**Results for crystals of space group R3: band gaps**

Calculated band gaps for 18 crystals of space group R3 are tabulated here. Method: revTPSS, program: VASP. The crystal structures had been relaxed with PBEsol before these calculations. Only the mean atomic mass is not computed here. It is derived from the formula.

| crystal | band gap (eV) | mean atomic mass (u) |
|---|---|---|
| Fe2RuBiO6 | 0.00 | 51.77 |
| Sc3InO6 | 4.09 | 34.57 |
| Li2BiSbO6 | 1.90 | 44.06 |
| Li2BiAsO6 | 1.85 | 39.38 |
| Co3NiSi3Ge | 0.00 | 49.05 |
| Ga2InP3 | 1.09 | 57.86 |
| Li2NbSbO6 | 2.95 | 32.45 |
| Li2BiPO6 | 1.62 | 34.98 |
| SrYTiB2O7 | 0.00 | 29.83 |
| Sc2AlInO6 | 3.90 | 32.77 |
| Al2GaInS6 | 1.96 | 43.09 |
| Na7Pt4Sb | 0.00 | 88.58 |
| Pt4Pb7Sb | 0.00 | 196.04 |
| NiIr3Si4 | 0.00 | 93.46 |
| AlGa3O6 | 3.39 | 33.21 |
| Ga2InSb3 | 0.00 | 103.26 |
| Sc2AlBiO6 | 2.56 | 42.19 |
| YSc2AlO6 | 4.61 | 30.18 |

The band gap tends to fall as the mean atomic mass rises, with some exceptions. Al2GaInS6 and SrYTiB2O7 run against this: Al2GaInS6 has the higher mean atomic mass (43.09 u against 29.83 u), yet its band gap is larger, 1.96 eV against 0.00 eV. SrYTiB2O7 and YSc2AlO6 have nearly the same mean atomic mass (29.83 u and 30.18 u), but their band gap differs clearly: 0.00 eV against 4.61 eV. Going down the group in Li2BiPO6 1.62 eV, Li2BiAsO6 1.85 eV, Li2BiSbO6 1.90 eV, the band gap goes up at each step. Averaged over the 4 crystals that contain scandium, the band gap is 3.79 eV, against 1.05 eV for the remaining ones.